Calculated electron affinity and minimum direct gap for films with (11-20) faces

We calculated the electron affinity and minimum direct gap of 7 films with (11-20) faces with r2SCAN in the unnamed plane-wave code. The table gives the values. The crystal structures had been relaxed beforehand with PBEsol.

```
crystal          crystal structure   film  electron affinity (eV)  minimum direct gap (eV)
InCuSe2(11-20)                 R3m  6.1 Å                    4.52                    0.512
CaCdGeP2(11-20)             P6_3mc  4.0 Å                    3.86                    0.807
In2TlP3(11-20)                P3m1  4.2 Å                    3.63                    1.904
ScInO3(11-20)                  R3c  5.4 Å                    3.50                    2.661
ScGaO3(11-20)                  R3c  5.2 Å                    3.34                    3.517
Mg3ZnO4(11-20)                R-3m  4.5 Å                    3.26                    1.176
Mg2Zn3S5(11-20)                R3m  5.8 Å                    2.95                    3.388
```

The electron affinity ranged from 2.95 eV for Mg2Zn3S5(11-20) to 4.52 eV for InCuSe2(11-20), so these two crystals had the smallest and the largest electron affinity in the set. The minimum direct gap and the electron affinity mostly ran in opposite directions: crystals with a larger minimum direct gap generally showed a smaller electron affinity.

Comparing ScInO3(11-20) with Mg3ZnO4(11-20) went against the tendency: the minimum direct gap of ScInO3(11-20) was larger (2.661 eV against 1.176 eV), yet its electron affinity was larger (3.50 eV against 3.26 eV). Among the crystals in the table, 3 contain indium. Their mean electron affinity came to 3.88 eV, while the remaining crystals averaged 3.35 eV.